**Calculated change in volume per atom and distance to the site's neighbours for nickel-doped crystals that contain oxygen**

The table lists 8 nickel-doped crystals that contain oxygen. For each, it gives the change in volume per atom and distance to the site's neighbours. All values were calculated with PBE in the unnamed plane-wave code.

| crystal | crystal structure | defect | change in volume (%) | mean distance to neighbours (Å) |
|---|---|---|---|---|
| InAg3O2 | R-3m | Ni-doped, cell of 24 atoms | -5.16 | 1.7883 |
| SrMn2O4 | I4_1/a | Ni-doped, cell of 28 atoms | -0.50 | 1.8462 |
| Zn5CdO6 | P3m1 | Ni-doped, cell of 36 atoms | -0.28 | 1.9532 |
| BaTiO3 | P6_3/mmc | Ni-doped, cell of 30 atoms | -1.57 | 1.9618 |
| MgZn2O3 | Cmc2_1 | Ni-doped, cell of 24 atoms | -0.34 | 1.9953 |
| CrFeO3 | R-3 | Ni-doped, cell of 40 atoms | -0.62 | 2.0022 |
| Li2ZrTeO6 | R3 | Ni-doped, cell of 40 atoms | 1.56 | 2.0578 |
| NaLiTaNbO6 | R3 | Ni-doped, cell of 40 atoms | 0.07 | 2.2004 |

The top value of the distance to the site's neighbours belongs to Ni-doped NaLiTaNbO6: 2.2004 Å. The bottom value belongs to Ni-doped InAg3O2: 1.7883 Å. The change in volume per atom tends to follow the distance to the site's neighbours. Crystals whose distance to the site's neighbours is larger mostly have a change in volume per atom that is larger. An exception is Ni-doped CrFeO3 compared with Ni-doped Zn5CdO6. Its distance to the site's neighbours is larger: 2.0022 Å versus 1.9532 Å. Its change in volume per atom is smaller: -0.62 % versus -0.28 %.